Here 6 crystals that contain aluminium are compared by their mean nearest-neighbour distance, Poisson's ratio, longitudinal speed of sound and elastic constant C13, each value calculated with PBEsol as implemented in Quantum ESPRESSO.

\begin{tabular}{lrrrrr}
\hline
crystal & structure & mean nearest-neighbour distance (Å) & Poisson's ratio & longitudinal speed of sound (km/s) & C13 (GPa) \\
\hline
Al5W & P6\_322 & 2.7351 & 0.19 & 6.8 & 63 \\
Al2NiCu & P4/mmm & 2.4992 & 0.31 & 6.4 & 136 \\
AlInO3 & P6\_3/mmc & 1.9390 & 0.30 & 7.4 & 138 \\
GaAl3N4 & I-42m & 1.8996 & 0.26 & 9.4 & 155 \\
AlB2PN2 & I-4m2 & 1.7657 & 0.20 & 11.7 & 137 \\
Al2GaBN4 & I-42m & 1.7218 & 0.24 & 10.0 & 171 \\
\hline
\end{tabular}

Longitudinal speed of sound and mean nearest-neighbour distance tend to move in opposite directions here, a higher longitudinal speed of sound mostly coming with a smaller mean nearest-neighbour distance. Al5W runs against this trend. Its longitudinal speed of sound is higher than that of Al2NiCu (6.8 km/s against 6.4 km/s), yet its mean nearest-neighbour distance is larger (2.7351 Å against 2.4992 Å). At the top of the range stands Al5W, with a mean nearest-neighbour distance of 2.7351 Å. At the bottom stands Al2GaBN4, with 1.7218 Å.